The outward shift of the neighbours, maximum gap near the Fermi level and maximum shift of a host atom given here for 13 point defects in crystals that contain aluminium come from LDA calculations in GPAW.

| crystal | crystal structure | defect | mean outward shift of neighbours (Å) | max. gap near the Fermi level (eV) | max. shift of a host atom (Å) |
|---|---|---|---|---|---|
| NaAlH2CO5 | Imma | C vacancy, cell of 39 atoms | −0.428 | 3.5 | 1.402 |
| Al2InAs3 | P3m1 | In vacancy, cell of 23 atoms | −0.377 | 0.8 | 0.428 |
| AlGaInAs3 | Pmm2 | In vacancy (site 1 of 2), cell of 23 atoms | −0.349 | 0.3 | 0.373 |
| AlGa4As5 | Cm | Ga vacancy (site 1 of 4), cell of 29 atoms | −0.295 | 0.7 | 0.331 |
| GaAlAs2 | Cm | Al vacancy (site 3 of 3), cell of 23 atoms | −0.165 | 0.6 | 0.218 |
| Al2BiSb | P-4m2 | Al-on-Bi antisite, cell of 32 atoms | −0.152 | 0.5 | 0.163 |
| GaAlP2 | Cm | Ga vacancy (site 2 of 2), cell of 31 atoms | −0.092 | 0.9 | 0.178 |
| LiAlSe2 | R-3m | Se vacancy, cell of 27 atoms | −0.070 | 1.1 | 0.855 |
| Al6As5P | P3m1 | P-on-As antisite (site 4 of 5), cell of 36 atoms | −0.060 | 1.3 | 0.064 |
| Al2GaN3 | P-3m1 | N vacancy (next to 3 Al and 3 Ga), cell of 23 atoms | −0.015 | 1.4 | 0.084 |
| Al4Ga2As3P3 | Pm | Ga-on-Al antisite (site 1 of 4), cell of 24 atoms | 0.006 | 1.2 | 0.010 |
| AlGa2InS6 | R3 | In-on-Ga antisite (site 1 of 2), cell of 30 atoms | 0.099 | 1.1 | 0.126 |
| AlBAs2 | R3m | As-on-Al antisite, cell of 28 atoms | 0.110 | 0.2 | 0.226 |

The maximum gap near the Fermi level ranges from 0.2 eV for the As-on-Al antisite in AlBAs2 to 3.5 eV for the C vacancy in NaAlH2CO5. Across these crystals, maximum gap near the Fermi level and maximum shift of a host atom vary without a clear connection.